A survey of effective electron mass and lattice parameter a in crystals of space group P3m1 that contain sulfur

This table gathers the effective electron mass and lattice parameter a of 10 crystals of space group P3m1 that contain sulfur, all computed at the r2SCAN+D3(BJ) level with VASP 6.6.1.

| crystal | electron mass (mₑ) | a (Å) |
|---|---|---|
| In8Te4Se3S | 0.113 | 4.158 |
| In4TeSe2S | 0.123 | 4.061 |
| ZnCd5Se3S3 | 0.133 | 4.157 |
| In4Se3S | 0.134 | 3.985 |
| Ga4TeSeS2 | 0.187 | 3.754 |
| SiSnSe3S | 0.363 | 3.607 |
| ZrHf2Se3S3 | 0.492 | 3.694 |
| AlSiPS | 0.520 | 3.544 |
| Ga3InS4 | 0.562 | 3.643 |
| ZrHfSnS6 | 0.597 | 3.650 |

The table points to an inverse tendency: the effective electron mass mostly declines as the lattice parameter a grows. The tendency does not hold everywhere. For ZrHfSnS6, the lattice parameter a is 3.650 Å, above the 3.607 Å of SiSnSe3S, but the effective electron mass of ZrHfSnS6, 0.597 mₑ, is larger than that of SiSnSe3S, 0.363 mₑ.